# Calculated work function and mean nearest-neighbour distance for single layers

The table lists work function and mean nearest-neighbour distance for 19 single layers, all calculated at the LDA level with CP2K.

```
crystal,work function (eV),mean nearest-neighbour distance (Å)
LaTe3,5.37,3.16
GeBi2I2,5.02,3.03
LaBr2,4.49,3.00
ZrTe5,4.67,2.88
GaSb,4.58,2.73
ZrTiTe3Se,5.16,2.68
TlGeTe,5.25,2.67
ZrTiBr2,4.33,2.65
ZrCl,4.10,2.59
Zr2Ti2TeSe7,5.38,2.57
CuSe,4.97,2.39
Ti4SeS7,5.79,2.38
Cr3S4,5.24,2.33
VS2,5.56,2.31
FeSe,4.28,2.27
CrPSe4,5.17,2.26
YCI,4.65,2.22
MnPS3,5.07,2.12
NiBBiN,3.68,1.86
```

Plotted against each other, mean nearest-neighbour distance and work function show no clear pattern for these crystals.